Maximum gap near the Fermi level and substitution energy of nitrogen-doped crystals

Maximum gap near the Fermi level and substitution energy of 11 nitrogen-doped crystals, from PBE calculations in the unnamed plane-wave code.

```json
[
  {"crystal": "HfC", "crystal structure": "P6_3mc", "defect": "N-doped, cell of 32 atoms", "max. gap near the Fermi level (eV)": 0.77, "substitution energy (eV)": -2.4},
  {"crystal": "Ag2S", "crystal structure": "Cmcm", "defect": "N-doped, cell of 24 atoms", "max. gap near the Fermi level (eV)": 0.86, "substitution energy (eV)": 3.3},
  {"crystal": "ZnCd3SeS3", "crystal structure": "Pmm2", "defect": "N-doped, cell of 32 atoms", "max. gap near the Fermi level (eV)": 0.89, "substitution energy (eV)": 3.7},
  {"crystal": "TaNbO5", "crystal structure": "P2_1/m", "defect": "N-doped, cell of 28 atoms", "max. gap near the Fermi level (eV)": 1.14, "substitution energy (eV)": 4.7},
  {"crystal": "InGaZnO4", "crystal structure": "R3m", "defect": "N-doped, cell of 28 atoms", "max. gap near the Fermi level (eV)": 0.80, "substitution energy (eV)": 4.9},
  {"crystal": "HfO2", "crystal structure": "Pca2_1", "defect": "N-doped, cell of 24 atoms", "max. gap near the Fermi level (eV)": 2.90, "substitution energy (eV)": 5.2},
  {"crystal": "LaGd3O6", "crystal structure": "Pm", "defect": "N-doped, cell of 30 atoms", "max. gap near the Fermi level (eV)": 2.13, "substitution energy (eV)": 5.3},
  {"crystal": "SiO2", "crystal structure": "P1", "defect": "N-doped, cell of 24 atoms", "max. gap near the Fermi level (eV)": 4.00, "substitution energy (eV)": 5.3},
  {"crystal": "TiO2", "crystal structure": "P3_121", "defect": "N-doped, cell of 27 atoms", "max. gap near the Fermi level (eV)": 1.95, "substitution energy (eV)": 5.4},
  {"crystal": "Sc2O3", "crystal structure": "R-3c", "defect": "N-doped, cell of 40 atoms", "max. gap near the Fermi level (eV)": 2.71, "substitution energy (eV)": 5.5},
  {"crystal": "Li4SiO4", "crystal structure": "P-1", "defect": "N-doped, cell of 36 atoms", "max. gap near the Fermi level (eV)": 3.46, "substitution energy (eV)": 5.6}
]
```

Mostly, a crystal with a larger maximum gap near the Fermi level also has a higher substitution energy. An exception is N-doped HfO2: its maximum gap near the Fermi level is larger than that of N-doped TiO2 (2.90 eV against 1.95 eV), yet its substitution energy is lower (5.2 eV against 5.4 eV). The tendency also fails for N-doped SiO2 and N-doped Sc2O3: with a larger maximum gap near the Fermi level than N-doped Sc2O3 (4.00 eV against 2.71 eV), N-doped SiO2 still has a lower substitution energy (5.3 eV against 5.5 eV). Defect energies are for neutral defects, with atoms exchanged with the pure elements.